Here I report calculated band gap, density and mean nearest-neighbour distance for 13 crystals that contain gallium. All values come from HSE06 calculations carried out in VASP. These calculations do not show whether all of these crystals can be made, and some of them exist only on paper.

| crystal | band gap (eV) | density (g/cm³) | mean nearest-neighbour distance (Å) |
|---|---|---|---|
| Ga2B3N5 (Cm) | 4.24 | 5.171 | 1.6340 |
| GaSiCN (P3m1) | 4.17 | 4.800 | 1.8496 |
| GaHO2 (R-3m) | 2.53 | 5.523 | 1.9756 |
| Ga2PN (Cm) | 1.15 | 4.988 | 2.0601 |
| AlGaIn2N4 (Cmmm) | 1.85 | 7.186 | 2.0809 |
| Al4GaAs3N2 (I-4m2) | 1.83 | 4.179 | 2.2120 |
| AlGaAg2S4 (P222_1) | 2.69 | 4.250 | 2.3441 |
| AgGaS2 (P-4m2) | 1.84 | 4.645 | 2.3645 |
| AlGa2Ag3S6 (P31c) | 2.11 | 5.043 | 2.4199 |
| Ga2In3P5 (I-4m2) | 1.76 | 4.521 | 2.4661 |
| Al3Ga2InAs6 (P3m1) | 1.22 | 4.580 | 2.4734 |
| Ga4SbAs3 (P6_3mc) | 0.90 | 5.346 | 2.4841 |
| GaAgSe2 (P-4m2) | 0.94 | 5.572 | 2.4917 |

Of all entries, Ga2B3N5 has the largest band gap (4.24 eV) and Ga4SbAs3 the smallest (0.90 eV). As a rule, though not without exceptions, the crystals with a larger band gap are those whose mean nearest-neighbour distance is smaller. Compare AlGa2Ag3S6 and Ga2PN. The band gap of AlGa2Ag3S6 is larger (2.11 eV against 1.15 eV), but its mean nearest-neighbour distance is larger (2.4199 Å against 2.0601 Å), contrary to the tendency.